# Table of minimum direct gaps for a set of crystals of space group R-3m that contain sulfur

The table below lists the minimum direct gaps of 9 crystals of space group R-3m that contain sulfur, as calculated with PBEsol in VASP. The structures used here were relaxed beforehand with PBE. Unlike the other columns, the mean atomic mass was not calculated but derived from the formula.

| crystal | mean atomic mass (u) | minimum direct gap (eV) |
|---|---|---|
| SnPb4Se3S2 | 125 | 0.2 |
| Pb2SeS | 131 | 0.4 |
| Mg2ZnCd4S7 | 56 | 0.5 |
| TiSn3S8 | 55 | 0.5 |
| ZrSn3S8 | 59 | 0.7 |
| HfSn3S8 | 66 | 0.7 |
| Mg6ZnS7 | 31 | 2.2 |
| LiScS2 | 29 | 2.4 |
| KYS2 | 48 | 2.9 |

Where the minimum direct gap is larger, the mean atomic mass is usually lower. The comparison of ZrSn3S8 with TiSn3S8 runs against this tendency. Although the minimum direct gap of ZrSn3S8 is larger, at 0.7 eV compared with 0.5 eV, its mean atomic mass of 59 u is higher than the 55 u of TiSn3S8. Likewise, HfSn3S8 has a larger minimum direct gap than Mg2ZnCd4S7 (0.7 eV and 0.5 eV, respectively), while the mean atomic mass of HfSn3S8, 66 u, is higher than the value of 56 u found for Mg2ZnCd4S7. Taking separately the 4 crystals that contain tin, one obtains a mean minimum direct gap of 0.5 eV. The other crystals give a mean of 1.7 eV.